### Calculated gap between filled and empty levels and maximum shift of a host atom for point defects in crystals that contain zinc

This table holds gap between filled and empty levels and maximum shift of a host atom for 8 point defects in crystals that contain zinc, each obtained from PBEsol calculations run in VASP.

| crystal | crystal structure | defect | gap between filled and empty levels (eV) | max. shift of a host atom (Å) |
|---|---|---|---|---|
| Zn2GeO4 | I-42d | Zn vacancy, cell of 27 atoms | 0.000 | 0.11 |
| Mg2ZnO3 | Immm | Zn vacancy, +1.5% biaxial strain in the (001) plane, cell of 29 atoms | 0.000 | 0.18 |
| Zn3CdSeS3 | P3m1 | Zn vacancy (next to 4 S), +3% biaxial strain in the (0001) plane, cell of 31 atoms | 0.000 | 0.26 |
| MgZn2CdO4 | Cm | Zn vacancy (site 1 of 2), cell of 31 atoms | 0.000 | 0.28 |
| ZnS | wurtzite | O interstitial, cell of 37 atoms | 2.121 | 0.45 |
| ZnCd6S7 | R3 | S vacancy (site 1 of 3), cell of 27 atoms | 1.773 | 0.58 |
| MgZn4CdO6 | Pmm2 | Zn interstitial, cell of 25 atoms | 0.164 | 1.02 |
| ZnHgS2 | R3m | S vacancy (next to 1 Hg and 3 Zn), cell of 27 atoms | 0.846 | 1.68 |

The 4 crystals that contain sulfur have a mean gap between filled and empty levels of 1.185 eV, the others one of 0.041 eV. The gap between filled and empty levels and the maximum shift of a host atom tend to increase together across the table. The O interstitial in ZnS and the Zn interstitial in MgZn4CdO6 go against this: the O interstitial in ZnS has the larger gap between filled and empty levels (2.121 eV against 0.164 eV), yet its maximum shift of a host atom is smaller, 0.45 Å against 1.02 Å.